Calculated values of the band gap and effective hole mass for 7 crystals that contain magnesium are collected in the table. The calculations used SCAN in VASP 6.6.1. All structures had already been relaxed with PBEsol. The calculations here used those structures. The mean atomic mass comes straight from the formula. It is not an output of the calculations.

| crystal | mean atomic mass (u) | band gap (eV) | hole mass (mₑ) |
|---|---|---|---|
| Mg2TiO4 (P-3m1) | 23 | 4.901 | 2.6 |
| Mg2ZnO3 (P-3m1) | 27 | 3.788 | 1.1 |
| Mg3Zn2O5 (R-3m) | 28 | 3.031 | 1.2 |
| Mg2SnO4 (P-3m1) | 33 | 2.548 | 1.2 |
| MgZnGe2O4 (P3m1) | 37 | 0.678 | 2.6 |
| MgZn3Se4 (Cm) | 67 | 2.058 | 0.4 |
| MgZn4Te2Se3 (R3m) | 78 | 1.198 | 0.3 |

In this set, Mg2TiO4 has the largest band gap: 4.901 eV. MgZnGe2O4 lies at the other end, with 0.678 eV. Now compare band gap and mean atomic mass. Crystals with a larger band gap mostly have a lower mean atomic mass. This is a tendency, not a strict rule. Not every pair follows the trend. For MgZn3Se4 the band gap is 2.058 eV and the mean atomic mass is 67 u. For MgZnGe2O4 they are 0.678 eV and 37 u. So MgZn3Se4 has the larger band gap, but its mean atomic mass is higher.